We computed effective hole mass and volume per atom with PBEsol in VASP for 10 crystals of three elements, and the table gives the results. The mean atomic mass column is not a result of the calculations but follows from the formula.

| crystal | mean atomic mass (u) | hole mass (mₑ) | volume per atom (Å³) |
|---|---|---|---|
| KPbBr3 (Pnma) | 97.2 | 1.8 | 32.50 |
| Si3Ge5Sn2 (C2) | 68.5 | 0.1 | 23.78 |
| CsSnF3 (cubic perovskite) | 61.7 | 0.2 | 20.90 |
| CaMg3S4 (Pm-3m) | 30.2 | 0.5 | 18.80 |
| TaAlPt (half-Heusler) | 134.3 | 0.2 | 18.09 |
| LiZnAs (half-Heusler) | 49.1 | 0.1 | 16.96 |
| YNbO4 (C2/c) | 41.0 | 1.8 | 12.07 |
| LuVO4 (I4_1/a) | 48.3 | 2.0 | 11.24 |
| Ga2CoO4 (spinel) | 37.5 | 3.1 | 10.34 |
| Al3BN4 (Cm) | 18.5 | 0.8 | 9.30 |

Of all entries, KPbBr3 has the largest volume per atom, at 32.50 Å³, and Al3BN4 the smallest, at 9.30 Å³. The volume per atom and the mean atomic mass move in the same direction for most of these crystals, with a larger volume per atom generally meaning a higher mean atomic mass. The tendency does not hold for CaMg3S4 compared with LuVO4. Although the volume per atom of CaMg3S4 is larger, at 18.80 Å³ against 11.24 Å³, its mean atomic mass of 30.2 u is lower than the 48.3 u of LuVO4. TaAlPt and Si3Ge5Sn2 form one more exception. Although Si3Ge5Sn2 has the larger volume per atom (23.78 Å³, compared with 18.09 Å³ for TaAlPt), the mean atomic mass of Si3Ge5Sn2 is lower, at 68.5 u against 134.3 u. If we split the table, the 3 crystals that contain oxygen average 11.22 Å³ in volume per atom, the remaining ones 20.05 Å³.